# Computed values of defect formation energy and maximum atomic spin moment across point defects in crystals that contain indium

The following table contains 11 point defects in crystals that contain indium. For each, the defect formation energy and maximum atomic spin moment were computed with PBEsol in Quantum ESPRESSO.

<table>
<tr><th>crystal</th><th>crystal structure</th><th>defect</th><th>defect formation energy (eV)</th><th>max. spin moment of an atom (μB)</th></tr>
<tr><td>ScAl2InO6</td><td>R3</td><td>Al vacancy (site 2 of 2), cell of 39 atoms</td><td>12.4</td><td>0.31</td></tr>
<tr><td>MgGaInO4</td><td>R3m</td><td>Ga vacancy, cell of 27 atoms</td><td>9.2</td><td>0.54</td></tr>
<tr><td>ScGa2InO6</td><td>R3</td><td>Ga vacancy (site 1 of 2), cell of 39 atoms</td><td>8.9</td><td>0.35</td></tr>
<tr><td>GaInO3</td><td>R32</td><td>In vacancy, cell of 39 atoms</td><td>8.0</td><td>0.41</td></tr>
<tr><td>GaInCu2O4</td><td>P-3m1</td><td>Ga vacancy, cell of 31 atoms</td><td>6.4</td><td>0.21</td></tr>
<tr><td>ScInCu2O4</td><td>P-3m1</td><td>In vacancy, cell of 31 atoms</td><td>6.0</td><td>0.22</td></tr>
<tr><td>In2CdO4</td><td>Imma</td><td>Cd vacancy, cell of 27 atoms</td><td>5.0</td><td>0.22</td></tr>
<tr><td>Al3Ga2InP6</td><td>Cm</td><td>Al vacancy (site 3 of 3), cell of 35 atoms</td><td>3.7</td><td>0.12</td></tr>
<tr><td>GaInN2</td><td>Cm</td><td>N interstitial, cell of 37 atoms</td><td>3.2</td><td>0.20</td></tr>
<tr><td>ScInN2</td><td>P-6m2</td><td>N interstitial, cell of 33 atoms</td><td>2.3</td><td>0.21</td></tr>
<tr><td>InCuO2</td><td>P6_3/mmc</td><td>Cu vacancy, cell of 31 atoms</td><td>1.2</td><td>0.11</td></tr>
</table>

At the two ends of the range in maximum atomic spin moment are the Cu vacancy in InCuO2, with 0.11 μB, and the Ga vacancy in MgGaInO4, with 0.54 μB. In general, the defect formation energy is higher where the maximum atomic spin moment is larger, with some exceptions. The tendency does not hold for the In vacancy in GaInO3 and the Al vacancy in ScAl2InO6: with 0.41 μB the maximum atomic spin moment of the In vacancy in GaInO3 is larger than the 0.31 μB of the Al vacancy in ScAl2InO6, while the defect formation energy of the In vacancy in GaInO3, 8.0 eV, is lower than that of the Al vacancy in ScAl2InO6, 12.4 eV.